The table gives the density of states near the Fermi level, surface energy and mean nearest-neighbour distance of 9 films that contain nickel, all of which I computed at the PBE level using VASP.

```
crystal         crystal structure    film  DOS within 0.2 eV of the Fermi level (states/eV per atom)  surface energy (J/m²)  mean nearest-neighbour distance (Å)
LuNi2B2C(100)              I4/mmm   7.0 Å                                                        0.5                  2.217                                1.826
CoNiB2(010)                  Amm2   7.3 Å                                                        0.6                  2.736                                1.923
CoNiSi4(11-20)               R-3m   5.7 Å                                                        0.6                  1.568                                2.313
AlNi(001)                   P2_13   6.9 Å                                                        0.5                  1.768                                2.400
NiCu4(001)                   C2/m   5.4 Å                                                        0.5                  1.532                                2.472
LaNiSi2(001)                 Cmcm   6.2 Å                                                        0.8                  1.326                                2.536
ZnNiSn2(10-10)              P-3m1  14.7 Å                                                        0.5                  0.745                                2.577
In3Ni2(10-10)               P-3m1   7.7 Å                                                        0.5                  1.123                                2.577
Zr2Ni(101)                 I4/mcm   8.2 Å                                                        1.3                  1.739                                2.621
```

At the upper end of the surface energy values lies CoNiB2(010) with 2.736 J/m². At the lower end lies ZnNiSn2(10-10) with 0.745 J/m². Across the table, the mean nearest-neighbour distance and the surface energy broadly move in opposite directions. An exception is found for Zr2Ni(101) and LaNiSi2(001): the mean nearest-neighbour distance of Zr2Ni(101) is larger (2.621 Å against 2.536 Å), yet its surface energy is higher (1.739 J/m² against 1.326 J/m²).